Computed minimum direct gaps: crystals that contain oxygen

The minimum direct gaps shown here for 11 crystals that contain oxygen are calculated values. VASP 6.6.1 was used, with G0W0@PBE as the method. The crystal structures had been relaxed with PBEsol before these calculations. Unlike the other columns, the mean atomic mass follows directly from the formula.

<table>
<tr><th>crystal</th><th>minimum direct gap (eV)</th><th>mean atomic mass (u)</th></tr>
<tr><td>HfSnO4 (Cmmm)</td><td>3.933</td><td>60.2</td></tr>
<tr><td>GaAgO2 (P6_3/mmc)</td><td>3.163</td><td>52.4</td></tr>
<tr><td>HfTiO4 (Pnc2)</td><td>4.970</td><td>48.4</td></tr>
<tr><td>ScInO3 (R3c)</td><td>4.221</td><td>41.6</td></tr>
<tr><td>SrTiO3 (P4mm)</td><td>3.758</td><td>36.7</td></tr>
<tr><td>MgZn2O3 (P3m1)</td><td>2.738</td><td>33.8</td></tr>
<tr><td>YAlO3 (cubic perovskite)</td><td>5.247</td><td>32.8</td></tr>
<tr><td>CaSeO4 (I4_1/a)</td><td>6.209</td><td>30.5</td></tr>
<tr><td>CaSnB2O6 (R-3)</td><td>6.642</td><td>27.6</td></tr>
<tr><td>Si3SnO8 (C2)</td><td>6.597</td><td>27.6</td></tr>
<tr><td>SiGeO4 (P2_1)</td><td>7.299</td><td>27.5</td></tr>
</table>

Among the listed crystals, the minimum direct gap is largest for SiGeO4, at 7.299 eV, and smallest for MgZn2O3, at 2.738 eV. Mean atomic mass and minimum direct gap tend to run in opposite directions: where the mean atomic mass is higher, the minimum direct gap is mostly smaller. An exception is found for HfSnO4 and MgZn2O3: the mean atomic mass of HfSnO4 is higher (60.2 u against 33.8 u), yet its minimum direct gap is larger (3.933 eV against 2.738 eV). A further exception is seen for HfTiO4 and SrTiO3, where HfTiO4 has the higher mean atomic mass (48.4 u vs. 36.7 u) while its minimum direct gap, 4.970 eV, is larger than that of SrTiO3, 3.758 eV.